**Point defects in crystals that contain manganese, substitution energy and change in volume per atom**

I calculated the substitution energy and change in volume per atom of 11 point defects in crystals that contain manganese with PET-OMat-S in UPET, and the table below lists the results.

```
crystal   crystal structure                      defect  substitution energy (eV)  change in volume (%)
MnB2                 P6/mmm   N-doped, cell of 24 atoms                     1.982                  1.47
MnCdSe2                  Cm   P-doped, cell of 32 atoms                     1.363                 -1.10
MnGa2Se4                I-4  Ag-doped, cell of 35 atoms                     0.748                  0.44
MnNi9Pt2               Cmmm  Co-doped, cell of 24 atoms                     0.359                 -1.76
Mn2SeS                 R-3m  Br-doped, cell of 28 atoms                     0.181                  3.29
Ti2MnOs             Heusler  Zn-doped, cell of 32 atoms                    -0.052                  0.71
MnAl                 P4/mmm  Co-doped, cell of 32 atoms                    -0.115                 -0.67
MnPd              CsCl type  Cu-doped, cell of 32 atoms                    -0.118                 -0.85
MnAlFeAu              F-43m  Co-doped, cell of 32 atoms                    -0.395                 -2.43
MnAl12                 Im-3  Re-doped, cell of 52 atoms                    -0.407                  0.57
Mg2Mn2N                Cmmm  Cu-doped, cell of 30 atoms                    -1.122                 -0.98
```

The change in volume per atom and the substitution energy appear unrelated here. The largest change in volume per atom here belongs to Br-doped Mn2SeS, at 3.29 %. At the other end is Co-doped MnAlFeAu, with -2.43 %. For the defect energies I assume neutral defects and atoms exchanged with the pure elements.